Table of minimum direct gaps for crystals of space group P2

We calculated the minimum direct gaps of 18 crystals of space group P2 with HSE06@PBE, using GPAW, and collected the results in the table below. The geometries come from an earlier relaxation with PBE. Unlike the other columns, the mean atomic mass is simply worked out from the formula.

| crystal | mean atomic mass (u) | minimum direct gap (eV) |
|---|---|---|
| ZrSiGeO6 | 32.0 | 6.276 |
| LiAlW2O8 | 44.1 | 4.980 |
| WSiGeS6 | 53.0 | 0.890 |
| SiGePbS6 | 55.6 | 1.004 |
| SiGeCO6 | 23.2 | 6.198 |
| SnSiO4 | 35.1 | 4.443 |
| Hf2SiPbO8 | 60.0 | 3.588 |
| MgZnW2O8 | 48.8 | 4.942 |
| Te5Se | 119.5 | 0.720 |
| Hf2SiSnO8 | 52.6 | 5.491 |
| AlGaCdS4 | 48.2 | 3.414 |
| MgZnTe2O8 | 39.4 | 2.894 |
| ZrSiGeS6 | 42.7 | 2.489 |
| ZrHfGe2Se8 | 87.2 | 1.399 |
| HfSiGeS6 | 52.4 | 2.519 |
| NaAlMo2O8 | 30.8 | 4.204 |
| CdHgTeS | 118.2 | 0.863 |
| SiSnCO6 | 28.3 | 4.407 |

The mean atomic mass and the minimum direct gap mostly move in opposite directions here. A crystal with a higher mean atomic mass usually has a smaller minimum direct gap. One exception is Hf2SiSnO8 compared with MgZnTe2O8: Hf2SiSnO8 has the higher mean atomic mass of the two (52.6 u against 39.4 u), yet its minimum direct gap is larger (5.491 eV against 2.894 eV). A further exception shows up for LiAlW2O8 and NaAlMo2O8. With 44.1 u against 30.8 u, LiAlW2O8 has the higher mean atomic mass of the two, while its minimum direct gap (4.980 eV) is larger than that of NaAlMo2O8 (4.204 eV).